This table brings together the degrees of spin polarisation near the Fermi level of 14 crystals of three elements. The numbers come from calculations with r2SCAN in the unnamed code. The geometries used here come from an earlier relaxation with LDA. Mean atomic masses are included for reference. They come from the formulas, not from the calculations.

```
crystal    structure  mean atomic mass (u)  degree of spin polarisation (%)
TiGaO3           R3c                 33.12                              100
CoNiC2        P4/mmm                 35.41                               12
YTiO3            R3c                 36.95                              100
CoNi2O3         Immm                 37.39                               21
Fe3CoB2         Fmm2                 41.35                               44
MnZnS2        P4/mmm                 46.11                               28
MnRhP4          P2/m                 46.96                               40
Fe2Co3Ni3      P-4m2                 58.07                               59
CoNiCu2         P4mm                 61.18                               58
Mn2CoRu         Pmmm                 67.47                               36
Mn2CoPd         Pmmm                 68.81                               42
Co5NiPd2        P3m1                 70.77                               62
NbMnGe         P-62m                 73.49                               13
Co5Pd2Pt        P3m1                 87.82                               57
```

Sorting by mean atomic mass leaves the degree of spin polarisation near the Fermi level without a clear pattern. Take YTiO3 and CoNi2O3. Their mean atomic mass is almost the same, 36.95 u and 37.39 u, but the degree of spin polarisation near the Fermi level comes out clearly different, 100 % and 21 %.